Density of states near the Fermi level and work function of films that contain oxygen

Values for density of states near the Fermi level and work function of 8 films that contain oxygen come from optB86b-vdW calculations run in VASP. Geometries come from an earlier relaxation with PBEsol.

| crystal | crystal structure | film | DOS within 0.2 eV of the Fermi level (states/eV per atom) | work function (eV) |
|---|---|---|---|---|
| IrO2(100) | rutile | 9.0 Å | 0.7 | 6.471 |
| Mg3Cu2O5(001) | – | 10 Å, Cu at the surface | 0.5 | 5.546 |
| Ir2SO3(100) | – | 9 Å, S at the surface | 0.5 | 5.489 |
| Ir2SeO3(100) | – | 9 Å, Se at the surface | 0.6 | 5.092 |
| NaO2(010) | – | 8 Å, O at the surface | 1.1 | 4.910 |
| Mg3Ni2O5(001) | – | 10 Å, Ni at the surface | 0.3 | 4.748 |
| Na3N2O4(010) | – | 8 Å, N at the surface | 1.0 | 4.251 |
| Na3C2O4(010) | – | 8 Å, C at the surface | 0.4 | 3.253 |

NaO2(010) has the highest density of states near the Fermi level (1.1 states/eV per atom), Mg3Ni2O5(001) the lowest (0.3 states/eV per atom). There is no clear relation between the work function and the density of states near the Fermi level in this table. Split the table: the 3 crystals that contain sodium average 0.8 states/eV per atom in density of states near the Fermi level, the others 0.5 states/eV per atom.